Here we look at 12 crystals of three elements. For each one, the formation energy, density and density of states near the Fermi level were computed with PBEsol, using VASP 6.6.1, and the results are collected in the table.

```
crystal	formation energy (eV/atom)	density (g/cm³)	DOS within 0.2 eV of the Fermi level (states/eV per atom)
ZnAl2O4 (I4/mmm)	-1.4969	4.166	0.09
HgPbSe2 (R-3m)	-0.2980	9.211	0.20
HfNb2Si6 (C222)	-0.6484	6.637	0.23
LiRuP (P-62m)	-0.6459	6.225	0.29
YAg3B (Pm-3m)	0.0730	8.138	0.40
Ti2SiC (R-3m)	-0.7989	4.425	0.46
Zr3MoSi2 (Fmm2)	-0.7019	6.759	0.63
LaMnCu2 (P4/mmm)	0.1499	7.831	0.71
LaIn2Fe (Cmmm)	-0.1974	7.387	1.08
Nb2Co3Ru3 (P-4m2)	-0.1603	10.662	1.08
ScTi2N (P6_3/mmc)	-0.9855	4.389	1.11
FeNi2Ir3 (P3m1)	0.0536	16.704	1.47
```

Sort the rows by formation energy and the density mostly climbs along with it, so a higher formation energy usually means a higher density. LaMnCu2 and Nb2Co3Ru3 run against this tendency. LaMnCu2 has the higher formation energy of the two (0.1499 eV/atom and −0.1603 eV/atom), while its density is lower (7.831 g/cm³ and 10.662 g/cm³). We can also point to LiRuP and Zr3MoSi2 as an exception. The values of formation energy are −0.6459 eV/atom and −0.7019 eV/atom, so LiRuP has the higher formation energy. Its density, though, is lower than that of Zr3MoSi2, with 6.225 g/cm³ against 6.759 g/cm³. The highest formation energy belongs to LaMnCu2 (0.1499 eV/atom), the lowest to ZnAl2O4 (−1.4969 eV/atom).